This table covers 6 point defects in crystals that contain sulfur. Its columns show the maximum shift of a host atom, defect formation energy and outward shift of the neighbours. Each value is the result of a calculation with AM05, done in SIESTA 5.4.2.

\begin{tabular}{lrrrrr}
\hline
crystal & crystal structure & defect & max. shift of a host atom (Å) & defect formation energy (eV) & mean outward shift of neighbours (Å) \\
\hline
Mg4CdS5 & R3m & Mg vacancy (site 2 of 4), cell of 29 atoms & 0.0 & 6.1 & 0.0 \\
SnS2 & – & S-on-Sn antisite, sheet, cell of 36 atoms & 0.1 & 3.1 & -0.1 \\
CdS & zinc blende & Cd vacancy, cell of 31 atoms & 0.2 & 2.7 & -0.2 \\
Bi3SbS6 & – & S vacancy (site 3 of 6), sheet, cell of 29 atoms & 0.2 & 1.3 & -0.2 \\
CdPbSeS & R3m & S-on-Pb antisite, cell of 28 atoms & 0.4 & 2.3 & 0.0 \\
BaPbSO6 & F-43m & Ba vacancy, cell of 35 atoms & 0.5 & 7.0 & 0.2 \\
\hline
\end{tabular}

There is a clear trend. A larger outward shift of the neighbours tends to come with a higher defect formation energy. A few crystals may break it. The S-on-Pb antisite in CdPbSeS and the S-on-Sn antisite in SnS2 go against the trend. The outward shift of the neighbours is 0.0 Å for the S-on-Pb antisite in CdPbSeS and -0.1 Å for the S-on-Sn antisite in SnS2. But the defect formation energy is 2.3 eV for the S-on-Pb antisite in CdPbSeS and 3.1 eV for the S-on-Sn antisite in SnS2, so it is lower for the S-on-Pb antisite in CdPbSeS.

The defect energies refer to the pure elements as the source and sink of atoms. The defects themselves are neutral.